Calculated Fermi velocity and density of states near the Fermi level of crystals that contain aluminium

For 15 crystals that contain aluminium, the Fermi velocity and density of states near the Fermi level were calculated with r2SCAN+rVV10, using VASP 6.6.1, and are collected in the table that follows. The crystal structures used here had previously been relaxed with PBE. The column of mean atomic masses is derived from the formulas and not from the calculations.

| crystal | structure | mean atomic mass (u) | mean Fermi velocity (×10⁵ m/s) | DOS within 0.2 eV of the Fermi level (states/eV per atom) |
|---|---|---|---|---|
| Al3Ni | R-3m | 34.91 | 6.9 | 0.291 |
| Al3Ni | Cu3Au type | 34.91 | 7.0 | 0.474 |
| Al2Cu | CdI2 type | 39.17 | 10.8 | 0.219 |
| MnAl | P4/mmm | 40.96 | 4.9 | 0.512 |
| YAl3 | Fm-3m | 42.46 | 7.8 | 0.554 |
| AlNi | CsCl type | 42.84 | 7.1 | 0.414 |
| AlGa3 | I4/mmm | 59.04 | 14.8 | 0.394 |
| TiAlAgRu | F-43m | 70.95 | 4.0 | 0.679 |
| AlInSbP | R3m | 73.63 | 8.6 | 0.393 |
| AlCoAg2 | Heusler | 75.41 | 2.4 | 1.308 |
| AlMo3 | Immm | 78.71 | 3.9 | 0.721 |
| AlRu3 | Immm | 82.55 | 3.2 | 0.915 |
| GaAlSb2 | Cm | 85.06 | 9.5 | 0.378 |
| AlSn2 | I4/mmm | 88.13 | 11.5 | 0.531 |
| AlNiPt | P3m1 | 93.58 | 4.8 | 0.621 |

A general tendency may be observed here: the higher the density of states near the Fermi level, the lower, as a rule, the Fermi velocity. Consider, as a counterexample, AlSn2 and Al3Ni (R-3m). The density of states near the Fermi level is 0.531 states/eV per atom for AlSn2 and 0.291 states/eV per atom for Al3Ni (R-3m), whereas the Fermi velocity is 11.5 ×10⁵ m/s and 6.9 ×10⁵ m/s, so the Fermi velocity of AlSn2 is higher despite its higher density of states near the Fermi level.